### Net spin moments per atom across crystals of four elements

Below you'll find 15 crystals of four elements with their net spin moments per atom. These are calculated values. The method was HSEsol, run in VASP. I took structures that had already been relaxed with rev-vdW-DF2. Unlike the other columns, the mean atomic mass is fixed by the formula.

```
crystal             mean atomic mass (u)  net moment per atom (μB)
Cr4Se3Cl4O (Pmm2)                   50.2                      1.01
MnFeP2S6 (C2)                       36.5                      0.90
Cr2PtTe4Se2 (P3m1)                 107.5                      0.59
CrGaS2I2 (Pmm2)                     73.3                      0.50
CrGaS2Br2 (Pmm2)                    57.6                      0.50
VPtTe2Se2 (P2/m)                   109.9                      0.32
VGe2SbTe5 (P3m1)                   106.2                      0.22
VCuP2Se6 (C2)                       65.0                      0.20
LiVP2Se6 (C2)                       59.4                      0.20
VAgP2Se6 (C2)                       69.5                      0.20
V2W2Te5Se3 (P3m1)                  112.0                      0.17
VMoTe3Se (P3m1)                    101.4                      0.17
TaVW2S8 (Imm2)                      71.3                      0.16
VPtSnSe6 (P3m1)                     93.2                      0.15
VWMo2S8 (P-6m2)                     56.9                      0.08
```

Cr4Se3Cl4O has the largest net spin moment per atom in the table, at 1.01 μB. VWMo2S8 has the smallest, at 0.08 μB. In this set, the mean atomic mass doesn't follow the net spin moment per atom in any clear direction. The mean net spin moment per atom is 0.19 μB for the 10 crystals that contain vanadium. It is 0.70 μB for all others.